Below: densities of states near the Fermi level for 10 crystals that contain platinum, as calculated with r2SCAN in GPAW. Structures used here came from an earlier relaxation with PBEsol. The mean atomic mass in the table was not calculated in these runs. It follows from the formula.

```
crystal      structure  DOS within 0.2 eV of the Fermi level (states/eV per atom)  mean atomic mass (u)
Ni2Pt           I4/mmm                                                        1.2                104.16
Fe5Co2NiPt2     P4/mmm                                                        0.6                 84.59
YZrPt4           F-43m                                                        0.6                160.08
Zr3PtSi4            Pm                                                        0.5                 72.64
TaAl2Pt         Pmc2_1                                                        0.5                107.50
HfPtSiP         P4/nmm                                                        0.4                108.16
Al3CoPt4          P3m1                                                        0.4                115.02
PtGe4           P4/nbm                                                        0.4                 97.12
Al2CuPt           P2/m                                                        0.3                 78.15
NiPtSiGe          P4mm                                                        0.2                 88.62
```

No clear tendency linked the mean atomic mass to the density of states near the Fermi level among these crystals. The density of states near the Fermi level ranged from 0.2 states/eV per atom for NiPtSiGe up to 1.2 states/eV per atom for Ni2Pt.